Each row holds one of 11 crystals of three elements. The columns give shear modulus, band gap and density. The values come from calculations with PBE in VASP.

| crystal | structure | shear modulus (GPa) | band gap (eV) | density (g/cm³) |
|---|---|---|---|---|
| MgZnSe2 | Cmmm | 12.75 | 1.8 | 3.874 |
| K2SnF6 | P-3m1 | 9.25 | 5.1 | 3.461 |
| TiSiO4 | Pmma | 26.35 | 3.3 | 1.863 |
| NaAgO | P4/mmm | 28.33 | 0.0 | 4.994 |
| SrCaCd2 | Heusler | 15.76 | 0.0 | 4.708 |
| BPO4 | I-4 | 60.85 | 7.3 | 2.656 |
| GaInSb2 | P3m1 | 22.19 | 0.0 | 5.343 |
| Li2ZnAl | Heusler | 22.47 | 0.0 | 2.938 |
| KNa3Cl4 | Pm-3m | 12.53 | 4.7 | 2.010 |
| Zn3Se2S | I-4m2 | 28.91 | 1.4 | 4.768 |
| TiNbSi2 | P4/mmm | 43.22 | 0.0 | 4.872 |

The shear modulus does not follow the density in any clear way here.